Results for crystals of four elements: maximum zone-centre phonon frequency without LO shift, longitudinal speed of sound and transverse speed of sound

For 9 crystals of four elements, the maximum zone-centre phonon frequency without LO shift, longitudinal speed of sound and transverse speed of sound were calculated with PET-OMAD-S, using UPET, and are collected in the table below.

```
crystal            max. phonon at Γ, no LO shift (cm⁻¹)  longitudinal speed of sound (km/s)  transverse speed of sound (km/s)
ScAlGaN3 (P3m1)                                  704.03                               8.850                               5.2
TaNbVC3 (I4mm)                                   761.43                               7.250                               4.1
TiNb4AlC2 (P-6m2)                                634.54                               6.244                               3.4
Si4Ge4SnC (Imm2)                                 518.40                               5.705                               3.2
Al4TeSeC2 (R3m)                                  744.99                               5.542                               3.0
Zn6CdHgS8 (P3m1)                                 341.26                               4.682                               2.4
PdPtSnSb (P3m1)                                  203.98                               3.916                               1.9
Cd2SnPb2Se5 (R3m)                                155.47                               3.347                               1.7
Ba2CuBrO2 (R-3m)                                 639.71                               3.525                               1.6
```

With 761.43 cm⁻¹, the maximum zone-centre phonon frequency without LO shift of TaNbVC3 is the highest in the table. The maximum zone-centre phonon frequency without LO shift of Cd2SnPb2Se5, 155.47 cm⁻¹, is the lowest. The maximum zone-centre phonon frequency without LO shift mostly follows the longitudinal speed of sound: crystals with a higher longitudinal speed of sound generally show a higher maximum zone-centre phonon frequency without LO shift. Compare TiNb4AlC2 with Al4TeSeC2: the longitudinal speed of sound is higher for TiNb4AlC2 (6.244 km/s) than for Al4TeSeC2 (5.542 km/s), while the maximum zone-centre phonon frequency without LO shift of TiNb4AlC2 (634.54 cm⁻¹) is lower than that of Al4TeSeC2 (744.99 cm⁻¹). This is an exception to the tendency.